Minimum direct gap and minimum optical phonon frequency in crystals of space group P-4m2

The table lists the minimum direct gap and minimum optical phonon frequency of 14 crystals of space group P-4m2, calculated with PBE in GPAW 26.7.0.

| crystal | minimum direct gap (eV) | min. optical phonon at Γ (cm⁻¹) |
|---|---|---|
| YNbO4 | 2.1 | −202.16 |
| ZnCdTe2 | 0.8 | 43.71 |
| Al4BiSb3 | 0.8 | 45.38 |
| Mg4Te3S | 2.1 | 45.60 |
| ZnCdSe2 | 0.7 | 53.32 |
| MgZnTe2 | 1.5 | 54.02 |
| Zn2TeS | 0.9 | 67.50 |
| CdZnS2 | 1.4 | 69.14 |
| MgZnSe2 | 1.7 | 72.92 |
| Al3BAs4 | 0.9 | 76.66 |
| Ga2AsP | 0.8 | 85.33 |
| Al4AsP3 | 1.5 | 95.76 |
| AlInP2 | 1.6 | 101.48 |
| Si3Ge | 0.7 | 122.96 |

No clear relation between minimum direct gap and minimum optical phonon frequency is apparent in this table. Si3Ge has the highest minimum optical phonon frequency in the table (122.96 cm⁻¹), and YNbO4 the lowest minimum optical phonon frequency (−202.16 cm⁻¹).

Negative entries among the tabulated phonon frequencies correspond to imaginary frequencies. They mark structures that are not stable in the form considered.